For 16 crystals that contain nitrogen, the density, volume per atom and band gap were calculated with rSCAN using GPAW 26.7.0. The results are collected in the following table.

| crystal | density (g/cm³) | volume per atom (Å³) | band gap (eV) |
|---|---|---|---|
| WN (rock salt) | 16.2 | 10.11 | 0.00 |
| TiMoN2 (P-3m1) | 7.3 | 9.76 | 0.00 |
| CrMoN2 (P-3m1) | 8.1 | 8.98 | 0.00 |
| AlAuN2 (R3m) | 8.4 | 12.48 | 0.00 |
| TaN (WC type) | 15.1 | 10.75 | 0.00 |
| AlMoN2 (P-3m1) | 6.9 | 9.14 | 0.00 |
| ScGa3N4 (Pm-3m) | 6.5 | 9.96 | 0.42 |
| AlN (WC type) | 3.9 | 8.78 | 0.68 |
| YAlN2 (P4/mmm) | 5.0 | 12.00 | 0.92 |
| ScAlN2 (P4/mmm) | 4.2 | 9.97 | 1.13 |
| Mg3AsN (Pm-3m) | 3.6 | 14.85 | 2.05 |
| GaN (zinc blende) | 5.9 | 11.69 | 2.15 |
| GaAlN2 (P-6m2) | 4.9 | 10.53 | 2.34 |
| Ga3AlN4 (P-43m) | 5.3 | 11.36 | 2.82 |
| AlGa2BN4 (Pm) | 4.9 | 9.79 | 2.95 |
| AlB2N3 (I-4m2) | 3.5 | 7.25 | 3.84 |

Of the crystals in the table, Mg3AsN has the largest volume per atom at 14.85 Å³, and AlB2N3 the smallest at 7.25 Å³. No clear relation between the density and the volume per atom can be seen in this table. The density of a crystal is its mean atomic mass divided by its volume per atom. If the mass is expressed in u and the volume in Å³, the conversion to g/cm³ requires a factor of 1.6605.